The table lists the minimum direct gaps of 14 crystals that contain arsenic, which we calculate with AM05 in VASP. The structures come from a prior relaxation with PBE. The formula alone fixes the mean atomic mass, so the calculations do not affect it.

| crystal | structure | mean atomic mass (u) | minimum direct gap (eV) |
|---|---|---|---|
| BAs | zinc blende | 42.9 | 3.205 |
| Mg2As2O7 | C2/m | 28.2 | 3.007 |
| Al3As2P | P3m1 | 43.6 | 1.942 |
| Al2GaAs2P | Cm | 50.8 | 1.583 |
| Al4GaAs5 | Imm2 | 55.2 | 1.355 |
| LiBeAs | P4/nmm | 30.3 | 1.234 |
| Ag3AsSe3 | R3c | 90.8 | 1.199 |
| YZnAsO | P4/nmm | 61.3 | 1.159 |
| Ga4AsP3 | Amm2 | 55.8 | 1.107 |
| Al5GaAs6 | Cm | 54.5 | 1.081 |
| AlIn2AsP2 | P3m1 | 65.6 | 0.490 |
| AlGa2As3 | Cm | 65.2 | 0.482 |
| Al2In5As3P4 | R3m | 69.8 | 0.262 |
| GaBAs2 | R3m | 57.6 | 0.177 |

- The minimum direct gap reaches its maximum for BAs (3.205 eV) and its minimum for GaBAs2 (0.177 eV).
- A higher mean atomic mass tends to go with a smaller minimum direct gap in this set.
- Ag3AsSe3 and GaBAs2 run against this tendency: Ag3AsSe3 has the higher mean atomic mass of the two (90.8 u against 57.6 u), yet its minimum direct gap, 1.199 eV, is larger than that of GaBAs2, 0.177 eV.
- BAs and Al3As2P have nearly the same mean atomic mass (42.9 u and 43.6 u) but clearly different values of the minimum direct gap (3.205 eV and 1.942 eV).